**Fermi velocity and density of states near the Fermi level across a set of crystals that contain nickel**

The table summarizes LDA (VWN) results from FLEUR for the Fermi velocity and density of states near the Fermi level of 7 crystals that contain nickel. The crystal structures had been relaxed beforehand with PBEsol. The mean atomic mass in the table requires no calculation, since it follows from the formula.

```
crystal     structure  mean Fermi velocity (×10⁵ m/s)  DOS within 0.2 eV of the Fermi level (states/eV per atom)  mean atomic mass (u)
NbAl2Ni         I-4m2                             2.9                                                       0.84                    51
FeNi        CsCl type                             2.3                                                       1.62                    57
Al2NiRu       Heusler                             4.5                                                       0.40                    53
NiMo          WC type                             4.5                                                       0.96                    77
NiGe      zinc blende                             7.8                                                       0.52                    66
Al2NiRu        P4/mmm                             5.4                                                       0.35                    53
NiAgAsCl          R3m                             2.9                                                       0.65                    69
```

The density of states near the Fermi level spans from 0.35 states/eV per atom for Al2NiRu (P4/mmm) up to 1.62 states/eV per atom for FeNi. There is a general trend for the Fermi velocity to be lower where the density of states near the Fermi level is higher. Not every crystal follows this pattern. Compare NiMo and NiAgAsCl, whose density of states near the Fermi level values are 0.96 states/eV per atom and 0.65 states/eV per atom, respectively. Although the density of states near the Fermi level of NiMo is higher, its Fermi velocity (4.5 ×10⁵ m/s) is higher than that of NiAgAsCl (2.9 ×10⁵ m/s). Of the crystals in the table, 3 contain aluminium. Their mean density of states near the Fermi level is 0.53 states/eV per atom, against 0.94 states/eV per atom for the others.